This table holds calculated band gap, density and mean nearest-neighbour distance of 9 crystals that contain oxygen. Method: PBE+D3(BJ), program: unnamed code.

```
crystal          band gap (eV)  density (g/cm³)  mean nearest-neighbour distance (Å)
Co5BiO12 (C2/m)          0.000             5.96                                1.905
W2S3O3 (Cmm2)            0.000             4.73                                1.986
Bi4Se3O3 (C2)            0.313             8.21                                2.392
SnPb3O4 (I4mm)           0.852             8.53                                2.263
ZnSn3O4 (Fmm2)           1.211             5.89                                2.081
SnO (Cmce)               1.213             6.35                                2.164
Bi2O3 (Fdd2)             1.498             9.40                                2.223
Bi2SeO5 (Aem2)           2.845             7.42                                1.954
HfO2 (fluorite)          3.784            10.71                                2.196
```

Crystals with a larger mean nearest-neighbour distance mostly have a higher density as well. The trend fails for Bi4Se3O3 against HfO2. Mean nearest-neighbour distance: 2.392 Å and 2.196 Å. Density: 8.21 g/cm³ and 10.71 g/cm³. So Bi4Se3O3 has the larger mean nearest-neighbour distance, yet its density is lower. The density is highest for HfO2, at 10.71 g/cm³, and lowest for W2S3O3, at 4.73 g/cm³.

As usual for PBE+D3(BJ), the calculated band gaps are likely smaller than measured values.